This table holds 9 crystals of three elements. Each row gives the shear modulus, formation energy, elastic constant C12 and elastic constant C11, calculated with rev-vdW-DF2 in CP2K.

```
crystal            shear modulus (GPa)  formation energy (eV/atom)  C12 (GPa)  C11 (GPa)
TiNbN2 (P4/mmm)                    164                     −1.5823      255.4     501.03
TiSeS (P-3m1)                       19                     −1.2112       45.7     133.98
HfTaSe4 (P-6m2)                     25                     −1.0175       60.1     134.78
BaAl2Te4 (I422)                     16                     −0.9592       18.4      39.20
Pb2TeS (P4/mmm)                     26                     −0.4882       44.6      77.69
Cd2Bi2Se5 (P-3m1)                   23                     −0.4613       32.1      86.22
Ga2Te2Se (R-3m)                     12                     −0.2912       41.0      72.21
Hg5Te4Se (I4/mmm)                   19                     −0.1157       46.4      77.27
MoSnTe4 (P3m1)                       9                      0.0547       17.5      43.39
```

MoSnTe4 has the highest formation energy in the table, at 0.0547 eV/atom. TiNbN2 has the lowest, at −1.5823 eV/atom. The table shows a trend. The elastic constant C11 is usually lower in crystals whose formation energy is higher.

An exception is Hg5Te4Se against BaAl2Te4: Hg5Te4Se has the higher formation energy of the two (−0.1157 eV/atom against −0.9592 eV/atom), yet its elastic constant C11 of 77.27 GPa is higher than that of BaAl2Te4 (39.20 GPa). The 5 crystals that contain tellurium have a mean formation energy of −0.3599 eV/atom. The others have a mean of −1.0681 eV/atom.